Below are the band gap, surface energy, electron affinity and ionisation energy of 9 films with (11-20) faces that contain selenium. They come from r2SCAN calculations in VASP.

```
crystal	crystal structure	film	band gap (eV)	surface energy (J/m²)	electron affinity (eV)	ionisation energy (eV)
SnPbTeSe(11-20)	R3m	6.6 Å	0.650	0.376	3.9	4.583
NiTeSe(11-20)	P3m1	3.7 Å	0.201	0.381	4.6	4.756
PdTeSe(11-20)	P3m1	3.9 Å	0.684	0.389	4.1	4.788
GeSnTeSe(11-20)	R3m	4.2 Å	1.093	0.193	3.8	4.936
Ge3Sn2Te4Se(11-20)	R3m	6.4 Å	0.738	0.348	4.2	4.960
MnZn4Se5(11-20)	R3m	8.2 Å	1.635	0.421	3.9	5.497
MgHgTeSe(11-20)	R3m	6.7 Å	1.758	0.308	3.8	5.547
CdHgTeSe(11-20)	P3m1	9.1 Å	1.300	0.164	4.4	5.685
Mg3HgSe2S2(11-20)	P3m1	10.4 Å	2.145	0.464	3.9	6.093
```

In this table, surface energy and band gap show no clear relation. For surface energy, Mg3HgSe2S2(11-20) stands at the top with 0.464 J/m². CdHgTeSe(11-20) stands at the bottom with 0.164 J/m².